For each of 15 crystals of four elements, the table gives Fermi velocity, basal-plane product of resistivity and mean free path and basal-plane Drude plasma energy. These are r2SCAN results obtained with the unnamed plane-wave code.

| crystal | structure | mean Fermi velocity (×10⁵ m/s) | basal-plane product of resistivity and mean free path (×10⁻¹⁶ Ω m²) | basal-plane Drude plasma energy (eV) |
|---|---|---|---|---|
| TiTaRhRu | P4mm | 3.9 | 9.314 | 5.093 |
| TaAlCoPt | P4mm | 3.8 | 12.149 | 4.767 |
| VWCO | R3m | 4.4 | 6.503 | 6.163 |
| TiVCN | R3m | 4.3 | 8.075 | 5.492 |
| ZrTiCN | R3m | 6.8 | 10.062 | 6.051 |
| NbWSiC | P3m1 | 3.0 | 12.625 | 3.742 |
| TiIrRuGe | P4mm | 2.9 | 9.548 | 4.213 |
| NbMoSiC | P3m1 | 2.7 | 12.783 | 3.444 |
| TaAlCoIr | P4mm | 4.9 | 8.975 | 5.509 |
| NbCuRhRu | P4mm | 4.4 | 12.531 | 4.407 |
| VIrRuGe | P4mm | 4.0 | 7.467 | 5.892 |
| TiCuRhW | P4mm | 2.8 | 10.668 | 4.065 |
| TiRuCN | P3m1 | 3.3 | 9.363 | 4.577 |
| InNiAuSn | P3m1 | 7.9 | 7.743 | 7.805 |
| TiIrRuW | P4mm | 3.0 | 7.484 | 5.156 |

The Fermi velocity of InNiAuSn, 7.9 ×10⁵ m/s, is the highest in the table. That of NbMoSiC, 2.7 ×10⁵ m/s, is the lowest. In most cases, the higher the basal-plane Drude plasma energy, the higher the Fermi velocity. The tendency does not hold for TiIrRuW and NbCuRhRu. Although the basal-plane Drude plasma energy of TiIrRuW (5.156 eV) is higher than that of NbCuRhRu (4.407 eV), its Fermi velocity (3.0 ×10⁵ m/s) is lower than that of NbCuRhRu (4.4 ×10⁵ m/s). For VWCO and ZrTiCN, basal-plane Drude plasma energy is almost the same (6.163 eV, 6.051 eV), while Fermi velocity is clearly not (4.4 ×10⁵ m/s, 6.8 ×10⁵ m/s).